# Crystals that contain indium: calculated volume per atom, shear modulus and elastic constant C12

Below are the volume per atom, shear modulus and elastic constant C12 for 10 crystals that contain indium. All values come from PBE calculations that I ran in GPAW 26.7.0.

| crystal | structure | volume per atom (Å³) | shear modulus (GPa) | C12 (GPa) |
|---|---|---|---|---|
| AlInO3 | R-3c | 10.31 | 74 | 208.0 |
| AlIn3N4 | P3m1 | 14.61 | 61 | 97.5 |
| In2S3 | R-3c | 22.80 | 23 | 64.0 |
| InP | wurtzite | 26.28 | 31 | 43.2 |
| Ga2InAs3 | P6_3mc | 25.80 | 32 | 38.5 |
| CuInS2 | R-3m | 23.52 | 14 | 30.8 |
| Li2InPb | Heusler | 21.12 | 14 | 28.6 |
| InBi | wurtzite | 39.80 | 14 | 24.7 |
| InF3 | ReO3 type | 18.26 | 35 | 22.2 |
| Cs2ScInF6 | Fm-3m | 21.18 | 10 | 21.3 |

The elastic constant C12 ranges from 21.3 GPa for Cs2ScInF6 to 208.0 GPa for AlInO3. Crystals with a higher elastic constant C12 tend to have a higher shear modulus as well, though not in every case. I find that In2S3 and InF3 break the tendency. In2S3 has the higher elastic constant C12 (64.0 GPa to 22.2 GPa), while its shear modulus, 23 GPa, is lower than that of InF3, 35 GPa.